## Density and volume per atom for crystals that contain molybdenum

We calculated the density and volume per atom of 13 crystals that contain molybdenum with PET-OMat-S, using UPET 0.3.1. The values are collected below.

| crystal | structure | density (g/cm³) | volume per atom (Å³) |
|---|---|---|---|
| Ti3MoSi4 | Pmm2 | 4.911 | 14.9 |
| V2MoSnO8 | Immm | 5.448 | 11.3 |
| W3MoO12 | Pmm2 | 6.090 | 14.3 |
| HfMoSi2C4 | P3m1 | 6.301 | 12.5 |
| Ti3MoN4 | Cmmm | 6.305 | 9.7 |
| TiMoN | R3m | 7.059 | 12.4 |
| MoGe2 | I4/mmm | 8.680 | 15.4 |
| FeMo | Cmme | 9.132 | 13.8 |
| Co2Mo | cubic Laves | 9.883 | 12.0 |
| Ta2MoSiN2 | Amm2 | 10.630 | 13.4 |
| Hf2Fe8WMo | P3m1 | 11.543 | 13.0 |
| Ru9Mo | P-6m2 | 11.963 | 14.0 |
| HfTa2WMo2C6 | Pm | 12.388 | 11.0 |

In this set, the volume per atom does not follow the density in any clear way. Mean atomic mass (u) divided by volume per atom (Å³) gives density once multiplied by 1.6605, which converts the result to g/cm³.

Among the 3 crystals that contain titanium, the density averages 6.092 g/cm³. The other crystals average 9.206 g/cm³. The highest density in the table belongs to HfTa2WMo2C6 (12.388 g/cm³), the lowest to Ti3MoSi4 (4.911 g/cm³). Not every crystal listed here is known to be possible to make, and some exist only as calculations.